# Computed values of density and mean nearest-neighbour distance for crystals that contain titanium

We start with 19 crystals that contain titanium. Their density and mean nearest-neighbour distance were calculated with MACE-MPA-0 in MACE, and the table shows the results. The mean atomic mass was not obtained from the calculations but simply worked out from each formula.

| crystal | structure | density (g/cm³) | mean atomic mass (u) | mean nearest-neighbour distance (Å) |
|---|---|---|---|---|
| Hf3TiB4 | Cmmm | 9.500 | 78.32 | 2.362 |
| K4TiO4 | P-1 | 2.525 | 29.81 | 2.216 |
| Ti4CN | I-4m2 | 4.590 | 36.25 | 2.067 |
| TiGe | P6_3/mmc | 4.615 | 60.25 | 2.528 |
| BaMgZrTiO6 | F-43m | 4.912 | 39.67 | 2.160 |
| Ti2In3Au3 | Amm2 | 11.352 | 128.89 | 2.876 |
| HfTiMo2CN3 | P3m1 | 9.196 | 59.04 | 2.175 |
| TiRuGe | P4/nmm | 7.619 | 73.86 | 2.595 |
| Hf2TiCo3SiGe2 | Pm | 9.583 | 83.89 | 2.487 |
| LiTi2O4 | spinel | 3.679 | 23.81 | 2.009 |
| Ti12Al3InN4 | Im-3m | 4.808 | 41.31 | 2.242 |
| TiAlCu6 | Pmm2 | 7.436 | 57.02 | 2.567 |
| Li2TiMoO6 | P4/mmm | 3.585 | 25.37 | 2.006 |
| TiNi4SnO8 | F-43m | 5.689 | 37.81 | 1.960 |
| NaLaTi4Pb2O12 | P-42m | 6.538 | 47.99 | 2.100 |
| TiTaB2 | P4/mmm | 8.779 | 62.61 | 2.275 |
| TiAlW2 | Heusler | 11.798 | 110.63 | 2.725 |
| Zr2Ti3N5 | C2/m | 6.121 | 39.61 | 2.134 |
| CsTiCuN2 | P-4m2 | 4.918 | 54.47 | 2.252 |

The mean atomic mass follows the mean nearest-neighbour distance fairly well here. In most pairs of crystals, the one with the larger mean nearest-neighbour distance also has the higher mean atomic mass. Not every pair follows this pattern. Compare K4TiO4 and NaLaTi4Pb2O12: K4TiO4 has the larger mean nearest-neighbour distance, 2.216 Å to 2.100 Å, and still its mean atomic mass, 29.81 u, is lower than the 47.99 u of NaLaTi4Pb2O12. Of all the crystals in the table, Ti2In3Au3 has the largest mean nearest-neighbour distance, at 2.876 Å, and TiNi4SnO8 the smallest mean nearest-neighbour distance, at 1.960 Å.